PBE calculations in GPAW gave the density of states near the Fermi level, maximum atomic spin moment and degree of spin polarisation near the Fermi level listed here for 11 crystals that contain cobalt. The mean atomic mass is not a calculated result but follows from the formula.

| crystal | DOS within 0.2 eV of the Fermi level (states/eV per atom) | mean atomic mass (u) | max. spin moment of an atom (μB) | degree of spin polarisation (%) |
|---|---|---|---|---|
| ScCo3P2 (P6/mmm) | 0.627 | 47 | 0.04 | 10.2 |
| FeCoMo4B4 (P4/m) | 0.567 | 54 | 1.82 | 18.4 |
| Mn7Co (Pmmm) | 1.202 | 55 | 1.93 | 9.6 |
| FeCo (P2_1/m) | 0.862 | 57 | 2.63 | 64.5 |
| MnCoNi (P3m1) | 1.617 | 58 | 2.25 | 8.5 |
| MnFeCo6 (P4/mmm) | 1.429 | 58 | 2.54 | 17.7 |
| MnCo7 (P4/mmm) | 1.238 | 58 | 2.89 | 67.2 |
| AlCo6Mo (P-6m2) | 1.121 | 60 | 1.05 | 61.9 |
| ScHfCo2 (Heusler) | 0.444 | 85 | 0.81 | 52.9 |
| Co3W (P6_3/mmc) | 0.706 | 90 | 0.35 | 13.2 |
| Co3Ag3Sn2 (R3m) | 0.846 | 92 | 1.74 | 50.9 |

The density of states near the Fermi level mostly rises with the maximum atomic spin moment: a larger maximum atomic spin moment tends to come with a higher density of states near the Fermi level. The trend fails for FeCoMo4B4 against AlCo6Mo. With the larger maximum atomic spin moment (1.82 μB against 1.05 μB), FeCoMo4B4 has the lower density of states near the Fermi level (0.567 states/eV per atom against 1.121 states/eV per atom). Averaged over the 4 crystals that contain manganese, the maximum atomic spin moment is 2.40 μB, against 1.21 μB for the remainder. At the extremes of maximum atomic spin moment stand MnCo7 with 2.89 μB and ScCo3P2 with 0.04 μB.